**Table of gap between filled and empty levels, distance to the site's neighbours and change in volume per atom: point defects in crystals that contain caesium**

The following table gives gap between filled and empty levels, distance to the site's neighbours and change in volume per atom for 11 point defects in crystals that contain caesium. These are calculated values, obtained with VASP at the r2SCAN level.

| crystal | crystal structure | defect | gap between filled and empty levels (eV) | mean distance to neighbours (Å) | change in volume (%) |
|---|---|---|---|---|---|
| CsAl3 | I-4m2 | Sn-doped, cell of 24 atoms | 0.0 | 2.76 | 0.9 |
| Cs2TeI6 | Fm-3m | Sb-doped, cell of 36 atoms | 0.0 | 2.95 | -0.6 |
| Cs2PtC2 | P-3m1 | Ir-doped, cell of 30 atoms | 0.0 | 1.97 | 0.4 |
| CsCd4As3 | P4/mmm | Ba-doped, cell of 32 atoms | 0.0 | 4.13 | -2.7 |
| CsBe2BO3F2 | R32 | Cl-doped, cell of 36 atoms | 0.2 | 1.79 | 3.2 |
| Cs2AgAuCl6 | I4/mmm | Br-doped, cell of 30 atoms | 0.6 | 2.47 | 1.0 |
| Cs2ZrI6 | Fm-3m | Ti-doped, cell of 36 atoms | 1.3 | 2.77 | -1.2 |
| Cs2MgZnF6 | Fm-3m | Cu-doped, cell of 40 atoms | 1.4 | 2.12 | 0.7 |
| Cs2PtF6 | P-3m1 | 25% Sr | 1.5 | 2.97 | -4.4 |
| CsMgCl3 | P6_3/mmc | Br-doped, cell of 30 atoms | 5.9 | 2.67 | 1.1 |
| CsHSO4 | P2_1/c | K-doped, cell of 28 atoms | 6.3 | 3.18 | -4.1 |

The change in volume per atom and the gap between filled and empty levels do not appear to be related in any consistent way here.